# Crystals that contain oxygen: maximum zone-centre phonon frequency without LO shift, density and minimum optical phonon frequency

The following table gives maximum zone-centre phonon frequency without LO shift, density and minimum optical phonon frequency for 10 crystals that contain oxygen, as calculated by SevenNet at the SevenNet-l3i5 level.

| crystal | structure | max. phonon at Γ, no LO shift (cm⁻¹) | density (g/cm³) | min. optical phonon at Γ (cm⁻¹) |
|---|---|---|---|---|
| Ca2LiLaTi4O12 | I4/mmm | 838.46 | 4.29 | -186 |
| Ca3CdO4 | P4/mmm | 464.95 | 4.39 | 97 |
| YScAl2O6 | Imm2 | 724.87 | 4.66 | -49 |
| Sr2TiGeO6 | P-3m1 | 674.14 | 4.77 | -94 |
| LuAlSi2O7 | C2/c | 1128.32 | 4.88 | -162 |
| NaLaTiO4 | I4mm | 665.66 | 4.94 | 63 |
| LaScO3 | P3m1 | 559.14 | 5.41 | 118 |
| LaScGa2O6 | I-42m | 717.37 | 6.17 | -231 |
| HfAl2Cu2SnO8 | Imm2 | 692.05 | 6.32 | 47 |
| Fe2BiSbO6 | R3 | 695.53 | 7.29 | 91 |

The highest minimum optical phonon frequency in the table is that of LaScO3 (118 cm⁻¹), the lowest that of LaScGa2O6 (-231 cm⁻¹). In most cases, the higher the maximum zone-centre phonon frequency without LO shift, the lower the minimum optical phonon frequency. LuAlSi2O7 departs from the tendency relative to LaScGa2O6: maximum zone-centre phonon frequency without LO shift 1128.32 cm⁻¹ against 717.37 cm⁻¹, minimum optical phonon frequency -162 cm⁻¹ against -231 cm⁻¹. Its minimum optical phonon frequency is thus higher although its maximum zone-centre phonon frequency without LO shift is higher. For YScAl2O6 and LaScGa2O6, maximum zone-centre phonon frequency without LO shift is nearly the same, 724.87 cm⁻¹ and 717.37 cm⁻¹. Minimum optical phonon frequency, at -49 cm⁻¹ and -231 cm⁻¹, is clearly different.

Negative values in the phonon frequency table denote imaginary frequencies. A structure with an imaginary frequency is not stable in the given form.